**Calculated ionisation energy, surface energy, electron affinity and band gap of films with (100) faces**

For 8 films with (100) faces, the ionisation energy, surface energy, electron affinity and band gap are given in the following table. The values were obtained from calculations with PBE+D3(BJ) in CP2K.

| crystal | crystal structure | film | ionisation energy (eV) | surface energy (J/m²) | electron affinity (eV) | band gap (eV) |
|---|---|---|---|---|---|---|
| LaBiSe2O(100) | P4/nmm | 8.2 Å | 4.89 | 0.683 | 4.21 | 0.686 |
| In5SbAs2P2(100) | Imm2 | 8.7 Å | 4.86 | 0.645 | 3.89 | 0.969 |
| GeSnO4(100) | P-42_1m | 9.2 Å | 7.95 | 1.215 | 6.65 | 1.298 |
| SnO2(100) | rutile | 4.8 Å | 8.07 | 1.372 | 6.57 | 1.503 |
| GeO2(100) | rutile | 8.8 Å | 8.52 | 1.171 | 6.73 | 1.786 |
| Zn3SO2(100) | Imm2 | 5.2 Å | 5.96 | 0.881 | 4.03 | 1.926 |
| AlInO3(100) | C2/m | 12.8 Å | 6.78 | 0.676 | 4.41 | 2.377 |
| CsGaS2(100) | C2/c | 10.7 Å | 4.89 | 0.320 | 2.46 | 2.434 |

For SnO2(100), the surface energy is highest in the table, at 1.372 J/m². For CsGaS2(100), it is lowest, at 0.320 J/m². It can be seen that surface energy and electron affinity mostly rise together: the crystals with a higher surface energy usually have a larger electron affinity.

Not all crystals follow the trend, as SnO2(100) and GeO2(100) show. The surface energy is higher for SnO2(100) (1.372 J/m² versus 1.171 J/m²), but the electron affinity of SnO2(100), 6.57 eV, is smaller than that of GeO2(100), 6.73 eV. A second case of this kind is given by Zn3SO2(100) and AlInO3(100). The surface energy is 0.881 J/m² for Zn3SO2(100) and 0.676 J/m² for AlInO3(100), so it is higher for Zn3SO2(100). The electron affinity, however, is 4.03 eV for Zn3SO2(100) and 4.41 eV for AlInO3(100), which means that it is smaller for Zn3SO2(100).